### Calculated Fermi velocity and maximum atomic spin moment of crystals that contain copper

The table lists the Fermi velocity and maximum atomic spin moment of 10 crystals that contain copper, as calculated at the PBEsol level with CP2K. The geometries used were obtained from a preceding relaxation with PBE.

```
crystal  structure  mean Fermi velocity (×10⁵ m/s)  max. spin moment of an atom (μB)
CoCuPt2      P-6m2                           3.635                             2.055
CoCuRu2      P-6m2                           3.883                             1.364
Al2CoCu      P-6m2                           3.668                             0.000
MnCuS2        R-3m                           6.313                             4.291
MnCuSe2       R-3m                           7.130                             4.392
CoCuC2        Amm2                           2.410                             0.000
Co3Cu        P-6m2                           2.785                             1.642
CoCuPt        I4mm                           3.429                             1.892
MnCuTe2       R-3m                           7.394                             4.454
Ni3Cu       I4/mmm                           2.143                             0.596
```

The Fermi velocity and the maximum atomic spin moment are found to rise together in most cases. A departure from this tendency is seen for Al2CoCu and Co3Cu. Although the Fermi velocity of Al2CoCu (3.668 ×10⁵ m/s) is higher than that of Co3Cu (2.785 ×10⁵ m/s), its maximum atomic spin moment is smaller, at 0.000 μB against 1.642 μB. Of all entries, MnCuTe2 has the highest Fermi velocity and Ni3Cu the lowest, with 7.394 ×10⁵ m/s and 2.143 ×10⁵ m/s respectively. A pair with closely matching Fermi velocities is formed by CoCuPt2 (3.635 ×10⁵ m/s) and Al2CoCu (3.668 ×10⁵ m/s). Their maximum atomic spin moments are nevertheless clearly apart, at 2.055 μB and 0.000 μB.